Listed below are 7 crystals that contain silicon with their band gaps, as obtained from PW91 calculations in GPAW. The calculations used structures previously relaxed with PBE. Mean atomic mass: obtained from the formula, not computed.

```
crystal        structure  band gap (eV)  mean atomic mass (u)
SiO2              P3_121            5.8                 20.03
SiGeO4              P2_1            4.0                 27.45
HfTiSi4             F222            0.0                 56.45
Si3Ge               Cmcm            0.5                 39.22
SiSnC2               R3m            1.0                 42.70
CoNi2Pt4IrSi8         Cm            0.0                 85.85
TiTaSiC3            Imm2            0.0                 48.82
```

The table shows a tendency for the mean atomic mass to be lower in crystals whose band gap is larger. Against the trend, SiSnC2, although its band gap (1.0 eV) is larger than that of Si3Ge (0.5 eV), has a mean atomic mass of 42.70 u, which is higher than the 39.22 u of Si3Ge. Calculated with PW91, band gaps usually come out below the measured values.